**Results for films with (110) faces that contain selenium: minimum direct gap and ionisation energy**

Listed here are minimum direct gap and ionisation energy for 9 films with (110) faces that contain selenium. They were obtained from calculations with VASP at the r2SCAN level. Geometry relaxation had been carried out with PBE and was not repeated here.

| crystal | crystal structure | film | minimum direct gap (eV) | ionisation energy (eV) |
|---|---|---|---|---|
| HgSe(110) | zinc blende | 19.9 Å | 0.156 | 5.509 |
| PtSnSe4(110) | Imma | 8.2 Å | 0.472 | 5.708 |
| HfPtSe2S2(110) | Imm2 | 15.8 Å | 0.506 | 5.835 |
| Hg3TeSe2(110) | – | 7 Å, Se at the surface | 0.660 | 5.584 |
| NaAgSe(110) | – | 10 Å, Ag at the surface | 0.880 | 5.709 |
| ZnSe(110) | zinc blende | 16.2 Å | 2.046 | 5.998 |
| BaSe(110) | rock salt | 14.1 Å | 2.197 | 4.062 |
| Na2Se(110) | – | 10 Å, Na at the surface | 2.621 | 4.792 |
| Si4SeO7(110) | – | 12 Å, Se at the surface | 3.169 | 6.872 |

Of the crystals listed, Si4SeO7(110) has the highest ionisation energy, at 6.872 eV, and BaSe(110) the lowest, at 4.062 eV. No clear dependence of the ionisation energy on the minimum direct gap can be read from the table.